Using the unnamed code with PBE+D3(BJ), we computed the change in volume per atom, substitution energy and distance to the site's neighbours of 19 bismuth-doped crystals that contain sulfur, and the table reports the results.

| crystal | crystal structure | defect | change in volume (%) | substitution energy (eV) | mean distance to neighbours (Å) |
|---|---|---|---|---|---|
| ReMo3S8 | Pmm2 | Bi-doped, cell of 24 atoms | 5.27 | 5.81 | 2.6223 |
| WMoSeS3 | P3m1 | Bi-doped, cell of 24 atoms | 5.30 | 5.76 | 2.6337 |
| TaNbW2S8 | Cm | Bi-doped, cell of 24 atoms | 5.48 | 4.51 | 2.6656 |
| W2SeS3 | C2/m | Bi-doped, cell of 24 atoms | 5.13 | 5.98 | 2.6733 |
| HfSnS4 | P-3m1 | Bi-doped, cell of 24 atoms | 1.83 | 1.34 | 2.6981 |
| PtSnS4 | P-3m1 | Bi-doped, +2% biaxial strain in the (0001) plane, cell of 24 atoms | -1.22 | 1.21 | 2.7148 |
| Pt5Se8S2 | P-3m1 | Bi-doped, cell of 60 atoms | 1.22 | 0.53 | 2.7255 |
| Pt4TeSe6S | P3m1 | Bi-doped, cell of 48 atoms | 1.33 | 0.35 | 2.7326 |
| TaWSe3S | P3m1 | Bi-doped, cell of 24 atoms | 4.39 | 4.35 | 2.7390 |
| WMo3Se3S5 | Pm | Bi-doped, cell of 24 atoms | 2.00 | 1.99 | 2.8734 |
| WS2 | P6_3/mmc | Bi-doped, cell of 24 atoms | 3.91 | 3.02 | 2.8737 |
| Mo4Te3Se2S3 | Cm | Bi-doped, cell of 24 atoms | -0.22 | 1.13 | 2.8821 |
| In4TeSeS2 | P3m1 | Bi-doped, cell of 32 atoms | 1.08 | 1.95 | 2.8898 |
| WSeS | P3m1 | Bi-doped, cell of 36 atoms | 1.26 | 2.43 | 2.8988 |
| In4Se3S | P3m1 | Bi-doped, cell of 32 atoms | 1.26 | 2.02 | 2.9190 |
| NbWMo2S8 | Cm | Bi-doped, cell of 24 atoms | 3.71 | 2.12 | 2.9377 |
| HfSeS | P3m1 | Bi-doped, +1.5% biaxial strain in the (0001) plane, cell of 27 atoms | 1.10 | 3.38 | 2.9599 |
| Zr3Te5S | P3m1 | Bi-doped, cell of 36 atoms | -0.52 | 1.33 | 3.0343 |
| Zr2TeSe2S | P3m1 | Bi-doped, cell of 48 atoms | -0.21 | 0.94 | 3.2654 |

Crystals with a higher substitution energy tend to have a larger change in volume per atom as well, although the trend is not strict. Bi-doped In4TeSeS2 runs against this trend. Its substitution energy is higher than that of Bi-doped Pt4TeSe6S (1.95 eV against 0.35 eV), yet its change in volume per atom is smaller (1.08 % against 1.33 %). The 3 crystals that contain platinum have a mean substitution energy of 0.70 eV, the others one of 3.00 eV. Among these crystals, Bi-doped W2SeS3 has the highest substitution energy, 5.98 eV, and Bi-doped Pt4TeSe6S the lowest, 0.35 eV.

Each defect is neutral, and its energy is defined for atoms exchanged with the pure elements.